Below are the minimum optical phonon frequency, mean nearest-neighbour distance and density of 9 crystals of three elements, all computed with AM05 using SIESTA.

```
crystal      structure  min. optical phonon at Γ (cm⁻¹)  mean nearest-neighbour distance (Å)  density (g/cm³)
ZnSnN2             R3m                            85.22                                 2.05             6.40
Na3AgO2           R-3m                           -48.03                                 2.10             2.92
TiNbN2            C2/m                           127.09                                 2.12             7.05
BaYO3             Imma                            55.64                                 2.31             5.47
TaNiSi    half-Heusler                           242.48                                 2.43            10.10
Y3InN            Pm-3m                           113.37                                 2.59             6.03
ScNiSb    half-Heusler                           214.94                                 2.61             6.86
TlCu2Br3          Cmcm                            20.65                                 2.63             5.78
CaCuAs        P6_3/mmc                            84.13                                 2.64             5.04
```

At 10.10 g/cm³, the density of TaNiSi is the highest in the table. At 2.92 g/cm³, that of Na3AgO2 is the lowest. Density and minimum optical phonon frequency mostly rise together: a higher density usually means a higher minimum optical phonon frequency. Not all crystals follow this. TlCu2Br3 has a higher density than CaCuAs (5.78 g/cm³ against 5.04 g/cm³) but a lower minimum optical phonon frequency (20.65 cm⁻¹ against 84.13 cm⁻¹). In this table a negative frequency denotes an imaginary mode. Its presence means the structure is unstable as given.